**Data set on crystals that contain tin, with volume per atom and formation energy**

The table lists volume per atom and formation energy for 11 crystals that contain tin, all calculated with SevenNet-l3i5 in SevenNet 0.13.0.

| crystal | volume per atom (Å³) | formation energy (eV/atom) |
|---|---|---|
| HfGe3Sn4 (P3m1) | 29.928 | 0.19 |
| Co3Sn2S2 (R-3m) | 15.787 | −0.38 |
| MgAg2SnS4 (Ama2) | 24.630 | −0.54 |
| SiGeSn2O8 (P3) | 20.714 | −1.73 |
| SiGeSn2O8 (Pm) | 10.651 | −1.78 |
| ZrSnPb2O6 (P4mm) | 14.708 | −1.90 |
| SnSiO4 (P2_1/c) | 10.129 | −2.02 |
| TiSnO3 (cubic perovskite) | 12.333 | −2.18 |
| Si3SnO8 (Immm) | 9.092 | −2.24 |
| Zr2HfSn3O9 (Cmmm) | 14.643 | −2.33 |
| Ca2NbSnO6 (Pmm2) | 13.845 | −2.37 |

The volume per atom ranged from 9.092 Å³ for Si3SnO8 to 29.928 Å³ for HfGe3Sn4. On the whole, a higher formation energy went with a larger volume per atom in this table.

The comparison of SiGeSn2O8 (Pm) with Zr2HfSn3O9 ran the other way. With −1.78 eV/atom against −2.33 eV/atom, SiGeSn2O8 (Pm) had the higher formation energy, yet its volume per atom of 10.651 Å³ was smaller than the 14.643 Å³ of Zr2HfSn3O9. Of the crystals listed, 8 contain oxygen. Their mean volume per atom was 13.264 Å³, that of the others 23.448 Å³. These results say nothing about whether each crystal can be made. Some of them exist only on paper.